# Table of formation energy, elastic constant C44, mean nearest-neighbour distance and Debye temperature for crystals of space group P-3m1 that contain oxygen

Here we collect the formation energy, elastic constant C44, mean nearest-neighbour distance and Debye temperature of 15 crystals of space group P-3m1 that contain oxygen. The values come from calculations with PBEsol, run in VASP.

```
crystal     formation energy (eV/atom)  C44 (GPa)  mean nearest-neighbour distance (Å)  elastic Debye temperature (K)
Y2O3                           −3.6530      87.55                               2.2573                          426.2
GaAg2BiO4                      −0.9036      11.68                               2.0911                          245.2
K3NaS2O8                       −1.9705      18.01                               1.8056                          376.1
BaSr2Ti3O9                     −3.2725     114.48                               2.1182                          661.0
YAl2InO6                       −2.8571     121.28                               1.9337                          610.1
ScGa2InO6                      −2.3139      99.04                               1.9800                          552.4
AlGa2InO6                      −2.0827      98.76                               1.9610                          547.1
La2O3                          −3.5210      64.82                               2.4176                          338.6
AlGaCu2O4                      −1.7727      33.46                               1.8751                          535.0
LaYAl2O6                       −3.2531     116.18                               1.9443                          516.2
CsMo2BiO8                      −1.9751       8.94                               1.9281                          184.3
MgZn2O3                        −1.8637      67.91                               2.1185                          579.8
YScAl2O6                       −3.3503     133.43                               1.9214                          700.9
Ba3HfSn2O9                     −2.7217     101.98                               2.2379                          492.4
MgNi2O3                        −1.3201     102.64                               2.0836                          642.8
```

The lowest elastic constant C44 belongs to CsMo2BiO8 (8.94 GPa). The highest belongs to YScAl2O6 (133.43 GPa). The Debye temperature tends to follow the elastic constant C44. When the elastic constant C44 is higher, the Debye temperature is mostly higher. An exception is LaYAl2O6. Its elastic constant C44 of 116.18 GPa is higher than the 67.91 GPa of MgZn2O3. Its Debye temperature of 516.2 K is lower than the 579.8 K of MgZn2O3. The mean elastic constant C44 is 114.61 GPa for the 4 crystals that contain yttrium. It is 65.61 GPa for the remaining ones. Some of these crystals exist only on paper. Calculations of this kind do not show which of them can be made.